# Crystals of space group Pmn2_1: lattice parameter a and Poisson's ratio

This table holds lattice parameter a and Poisson's ratio of 9 crystals of space group Pmn2_1. Each value is a PET-MAD-S 1.6+D3(BJ) result from UPET.

```
crystal	a (Å)	Poisson's ratio
Ga3In3Sb2As2P2	4.18	0.276
Sb2TeSI2	4.16	0.287
In2SeS	4.04	0.242
ZrTiPt2Si2	3.85	0.287
NbVO5	3.70	0.345
WMoTe2Se2	3.37	0.243
WMoSe3S	3.27	0.192
LiAgH2	3.10	0.353
RuAsP	2.92	0.179
```

LiAgH2 has the highest Poisson's ratio in the table, 0.353. RuAsP has the lowest, 0.179. Across these crystals, lattice parameter a does not follow Poisson's ratio in any clear way. Mean Poisson's ratio: 0.226 for the 3 crystals that contain selenium, 0.288 for the others.